Using MS2 within GPAW, we calculated the density and lattice parameter a of 8 crystals with the antifluorite structure. The results are collected in the table.

```
crystal	density (g/cm³)	a (Å)
Li2S	1.671	5.6735
Li2O	2.014	4.6185
Mg2C	2.542	5.4109
Li2Se	2.903	5.9667
Rb2Se	3.197	8.0372
Li2Te	3.457	6.4778
Mg2Pb	5.320	6.8354
Ag2S	7.048	6.1580
```

Crystals with a larger lattice parameter a tend to have a higher density. One departure from the trend concerns Rb2Se and Ag2S: the lattice parameter a of Rb2Se is larger (8.0372 Å versus 6.1580 Å), yet its density (3.197 g/cm³) is lower than that of Ag2S (7.048 g/cm³).